Results for sheets that contain phosphorus: ionisation energy, band gap and electron affinity

Below are ionisation energy, band gap and electron affinity of 6 sheets that contain phosphorus, all computed with r2SCAN+D3(BJ) using VASP 6.6.1. The geometries come from an earlier PBE+D3(BJ) relaxation.

```
crystal           form  ionisation energy (eV)  band gap (eV)  electron affinity (eV)
SiP2      single layer                     5.6            1.5                   4.069
AsP       single layer                     4.8            0.8                   3.927
Ge2AsP    single layer                     5.6            1.9                   3.790
ZnPS3         3 layers                     6.3            2.6                   3.645
P2Se3     single layer                     5.7            2.1                   3.590
AlB3P2N2  single layer                     5.5            1.9                   3.520
```

Where the ionisation energy is higher, the band gap is usually larger too. Compared with AlB3P2N2, SiP2 has a higher ionisation energy (5.6 eV, 5.5 eV) and still a smaller band gap (1.5 eV, 1.9 eV). ZnPS3 shows the largest band gap here (2.6 eV), while AsP shows the smallest (0.8 eV).